Notes on mean nearest-neighbour distance, transverse speed of sound and elastic constant C33 in crystals that contain magnesium

Table of mean nearest-neighbour distance, transverse speed of sound and elastic constant C33, calculated with PBE in VASP, covering 8 crystals that contain magnesium.

| crystal | structure | mean nearest-neighbour distance (Å) | transverse speed of sound (km/s) | C33 (GPa) |
|---|---|---|---|---|
| MgGeO3 | R-3 | 1.9200 | 4.4 | 281.71 |
| MgGeN2 | R3m | 1.8924 | 4.0 | 288.63 |
| MgZn4O5 | R-3m | 2.1543 | 3.3 | 284.52 |
| Mg2ZnCdO4 | P4mm | 2.1058 | 3.1 | 115.13 |
| MgZn2Se2S | P-3m1 | 2.6467 | 2.7 | 130.29 |
| Mg2PCl | P3m1 | 2.5140 | 2.6 | 98.13 |
| MgHg2N2 | P-3m1 | 2.3232 | 1.8 | 139.34 |
| MgHgSe2 | P-4m2 | 2.6278 | 1.6 | 51.68 |

Of all entries, MgZn2Se2S shows the largest mean nearest-neighbour distance (2.6467 Å) and MgGeN2 the smallest (1.8924 Å). On the whole, crystals with a higher transverse speed of sound have a smaller mean nearest-neighbour distance, though not without exception. Compare MgZn2Se2S with MgHg2N2: MgZn2Se2S has the higher transverse speed of sound (2.7 km/s against 1.8 km/s) but the larger mean nearest-neighbour distance (2.6467 Å against 2.3232 Å).